**The density of states near the Fermi level and volume per atom of crystals of space group P4/mmm that contain lead**

In the following table you will find 9 crystals of space group P4/mmm that contain lead together with their density of states near the Fermi level and volume per atom. All of these numbers were calculated with PBEsol in VASP 6.6.1.

| crystal | DOS within 0.2 eV of the Fermi level (states/eV per atom) | volume per atom (Å³) |
|---|---|---|
| TaSnPb2O6 | 0.29 | 13.629 |
| Ca2RuPbO6 | 0.33 | 13.356 |
| Na2Li4HgPb | 0.42 | 20.495 |
| MgPbBi2 | 0.50 | 28.272 |
| ScVPb2O6 | 0.07 | 12.448 |
| BaTa2PbO6 | 0.34 | 13.364 |
| Mg4PbAs2P2 | 0.63 | 24.272 |
| BaSn2PbSe6 | 0.41 | 28.804 |
| InPbO2 | 0.31 | 16.096 |

A higher density of states near the Fermi level usually goes with a larger volume per atom here. Ca2RuPbO6 and TaSnPb2O6 go against this: with 0.33 states/eV per atom against 0.29 states/eV per atom, Ca2RuPbO6 has the higher density of states near the Fermi level, while its volume per atom (13.356 Å³) is smaller than that of TaSnPb2O6 (13.629 Å³). If I take the 5 crystals that contain oxygen, their volumes per atom average 13.779 Å³. For the rest of the table the average is 25.461 Å³. The volume per atom ranges from 12.448 Å³ for ScVPb2O6 to 28.804 Å³ for BaSn2PbSe6.